**Films that contain aluminium: surface energy and mean nearest-neighbour distance**

This screening covers 14 films that contain aluminium. For each crystal, the surface energy and mean nearest-neighbour distance were computed at the PET-OMat-S level using UPET.

| crystal | crystal structure | film | surface energy (J/m²) | mean nearest-neighbour distance (Å) |
|---|---|---|---|---|
| Al2O3(001) | C2/m | 11.0 Å | 1.5 | 1.78 |
| CrAlB3(010) | Cm | 5.9 Å | 2.3 | 1.88 |
| LiAlS2(11-20) | P3m1 | 5.6 Å | 0.3 | 2.28 |
| GaAlP2(100) | P-4m2 | 17.5 Å | 0.8 | 2.37 |
| Al6SbAsP4(010) | Cm | 11.9 Å | 0.9 | 2.40 |
| Al5Fe2Ni3(010) | C2/m | 7.9 Å | 1.9 | 2.45 |
| TiAl3Ni2(10-10) | P-3m1 | 9.7 Å | 1.3 | 2.48 |
| AlIn2SbP2(100) | Imm2 | 10.5 Å | 0.5 | 2.53 |
| AlRu(110) | CsCl type | 12.6 Å | 2.1 | 2.59 |
| AlGa(10-10) | R-3m | 5.0 Å | 0.6 | 2.65 |
| Nb3Al8(110) | C2/m | 10.6 Å | 1.9 | 2.70 |
| TaAl(11-20) | WC type | 8.8 Å | 1.9 | 2.77 |
| Al3Ga(100) | P2_1/m | 19.9 Å | 0.6 | 2.83 |
| YAlGe(010) | Cmcm | 5.2 Å | 1.1 | 2.87 |

Within this set, the mean nearest-neighbour distance does not follow the surface energy in any evident way.